### Band gap, density and volume per atom across a set of crystals of space group P1

The 17 crystals of space group P1 in the following table are characterised by their band gap, density and volume per atom, each value being the result of a calculation with LDA in SIESTA 5.4.2.

| crystal | band gap (eV) | density (g/cm³) | volume per atom (Å³) |
|---|---|---|---|
| YSc2GaN4 | 0.5 | 5.482 | 11.5 |
| Si3Ge5 | 0.0 | 4.735 | 19.6 |
| Ta3Nb3P2N4 | 0.0 | 10.656 | 12.2 |
| NbWMo2O8 | 0.0 | 7.492 | 11.0 |
| Mg4SiGe2SnN8 | 2.7 | 4.375 | 11.9 |
| TaNbMo2As8 | 0.0 | 8.639 | 17.1 |
| Zn2Cd4Te5S | 0.8 | 5.867 | 29.5 |
| Ga6AsP3N2 | 1.5 | 5.071 | 16.8 |
| YScAl2N4 | 0.8 | 4.815 | 10.5 |
| AlGa3Pb2O8 | 3.3 | 6.464 | 14.3 |
| Al3GaPb2O8 | 3.6 | 5.939 | 13.8 |
| YSc2AlN4 | 0.4 | 4.822 | 11.3 |
| GaIn2Se3 | 0.3 | 5.557 | 26.7 |
| Y2ScAl5N8 | 1.1 | 4.795 | 10.2 |
| SbAsP2 | 0.0 | 4.994 | 21.5 |
| YSc2InN4 | 0.6 | 5.992 | 12.1 |
| V2SbAsO8 | 1.1 | 5.290 | 11.2 |

The series YSc2AlN4 0.4 eV, YSc2GaN4 0.5 eV, YSc2InN4 0.6 eV differs only in one element, taken from successively lower rows of the same group, and the band gap grows at every step. As far as this set of crystals is concerned, the density gives no clear indication of the band gap. Among the 4 crystals that contain oxygen, the band gap is 2.0 eV on average, while the remaining crystals give a mean of 0.7 eV. Al3GaPb2O8 and YSc2InN4 have nearly the same density, 5.939 g/cm³ and 5.992 g/cm³, but their band gaps differ clearly, at 3.6 eV and 0.6 eV. With LDA, crystal volumes usually come out somewhat too small, which makes the densities slightly too high.